## Bulk modulus, volume per atom, density and elastic constant C13 for a set of crystals of three elements

The table lists the bulk modulus, volume per atom, density and elastic constant C13 of 8 crystals of three elements. All values were calculated with optB88-vdW in VASP.

| crystal | structure | bulk modulus (GPa) | volume per atom (Å³) | density (g/cm³) | C13 (GPa) |
|---|---|---|---|---|---|
| Pb2TeSe | R-3m | 46.07 | 32.289 | 8.0 | 36 |
| Sn2TeSe | R-3m | 46.27 | 30.245 | 6.1 | 35 |
| Pb3SeS2 | P-3m1 | 55.45 | 27.712 | 7.6 | 43 |
| GeCO4 | I-4 | 64.84 | 11.134 | 3.7 | 60 |
| GaBP2 | P-4m2 | 108.52 | 15.935 | 3.7 | 64 |
| AuPd2Sn | P4/mmm | 137.61 | 17.307 | 12.7 | 136 |
| CuPd2Sn | P4/mmm | 140.39 | 15.805 | 10.4 | 124 |
| WSiGe | I4mm | 186.07 | 14.768 | 10.7 | 91 |

Where the elastic constant C13 is higher, the bulk modulus is mostly higher too. AuPd2Sn has a higher elastic constant C13 than WSiGe, at 136 GPa against 91 GPa. Yet its bulk modulus is lower, at 137.61 GPa against 186.07 GPa. Of all entries, AuPd2Sn shows the highest elastic constant C13 (136 GPa). The lowest elastic constant C13 belongs to Sn2TeSe (35 GPa). The 3 crystals that contain selenium have a mean elastic constant C13 of 38 GPa. The others have a mean of 95 GPa.